The table lists the formation energy, volume per atom and density of 10 crystals of space group P4/n, calculated with PBEsol in VASP 6.6.1. The mean atomic mass is not a calculated result. It follows from the formula.

| crystal | mean atomic mass (u) | formation energy (eV/atom) | volume per atom (Å³) | density (g/cm³) |
|---|---|---|---|---|
| RbAlH8N4 | 12.61 | -0.585 | 9.45 | 2.216 |
| RbGaH8N4 | 15.66 | -0.447 | 9.79 | 2.656 |
| RbInH8N4 | 18.88 | -0.351 | 11.16 | 2.811 |
| MoSO6 | 28.00 | -1.358 | 12.33 | 3.772 |
| MoPO5 | 29.56 | -2.124 | 11.59 | 4.237 |
| CrMoO6 | 30.49 | -1.755 | 13.01 | 3.893 |
| WMoO6 | 46.97 | -2.103 | 13.48 | 5.788 |
| Fe2CoNi2 | 57.60 | 0.045 | 10.82 | 8.841 |
| Sr5Br8Cl2 | 76.55 | -2.353 | 29.86 | 4.257 |
| Ba5Br8Cl2 | 93.12 | -2.419 | 34.26 | 4.513 |

The largest volume per atom belongs to Ba5Br8Cl2 (34.26 Å³), the smallest volume per atom to RbAlH8N4 (9.45 Å³). The volume per atom tends to fall as the formation energy rises.

An exception: RbInH8N4, with a higher formation energy than RbAlH8N4 (-0.351 eV/atom against -0.585 eV/atom), has a volume per atom of 11.16 Å³, which is larger than the 9.45 Å³ of RbAlH8N4. For the 3 crystals that contain rubidium, the volume per atom averages 10.13 Å³, compared with 17.91 Å³ for all others. Along RbAlH8N4 9.45 Å³, RbGaH8N4 9.79 Å³, RbInH8N4 11.16 Å³, the volume per atom grows at each step as one element is replaced by the next in its group.